### Crystals of three elements: mean nearest-neighbour distance, longitudinal speed of sound and elastic constant C11

The table lists mean nearest-neighbour distance, longitudinal speed of sound and elastic constant C11 for 11 crystals of three elements, calculated with PBEsol in the unnamed code.

| crystal | structure | mean nearest-neighbour distance (Å) | longitudinal speed of sound (km/s) | C11 (GPa) |
|---|---|---|---|---|
| MgCdO2 | P-4m2 | 2.036 | 5.44 | 166 |
| Al2W3Mo3 | R32 | 2.539 | 5.97 | 432 |
| MnCo2Si | Heusler | 2.408 | 7.23 | 350 |
| Al2FeRh | Heusler | 2.520 | 7.09 | 339 |
| ThRu3B2 | P6/mmm | 2.337 | 5.83 | 418 |
| TiTaGe2 | P4mm | 2.643 | 5.20 | 218 |
| Ta2VN3 | P-6 | 2.044 | 6.74 | 525 |
| Ca3ZnO | Pm-3m | 2.580 | 5.60 | 85 |
| ScNbS4 | I-4 | 2.300 | 2.53 | 16 |
| MgMnF6 | Fm-3m | 1.823 | 6.76 | 195 |
| Pt4SiGe | P4/mmm | 2.471 | 4.41 | 293 |

TiTaGe2 has the largest mean nearest-neighbour distance, at 2.643 Å. MgMnF6 has the smallest, at 1.823 Å. Sorting the entries by mean nearest-neighbour distance does not produce any clear trend in longitudinal speed of sound.